### Calculated shear modulus and lattice parameter a of crystals of space group P3m1 that contain sulfur

We report here the shear modulus and lattice parameter a of 12 crystals of space group P3m1 that contain sulfur, as calculated at the r2SCAN+D3(BJ) level in the unnamed code.

| crystal | shear modulus (GPa) | a (Å) |
|---|---|---|
| SnSeS | 21 | 3.742 |
| Mo4TeS7 | 40 | 3.211 |
| GeSnSe2S2 | 22 | 3.626 |
| Ga4TeSe2S | 20 | 3.799 |
| GeSeS | 25 | 3.503 |
| Ga4TeSeS2 | 20 | 3.756 |
| Ga4Se3S | 20 | 3.711 |
| In4TeSeS2 | 15 | 4.025 |
| In4Se3S | 15 | 3.985 |
| WMoSeS3 | 42 | 3.198 |
| Al4Se3S | 19 | 3.696 |
| PtSnS4 | 27 | 3.594 |

- Broadly speaking, the lattice parameter a and the shear modulus move in opposite directions: where the former is larger, the latter is usually lower.
- This tendency is not without exceptions. SnSeS has a larger lattice parameter a than Al4Se3S (3.742 Å against 3.696 Å), yet its shear modulus is higher (21 GPa against 19 GPa).
- In the series Al4Se3S 19 GPa, Ga4Se3S 20 GPa, In4Se3S 15 GPa, in which a single element is replaced by the next one down its group, the shear modulus does not change monotonically.

These calculations cannot establish whether every crystal considered here can actually be synthesised. Some are known only as hypothetical structures.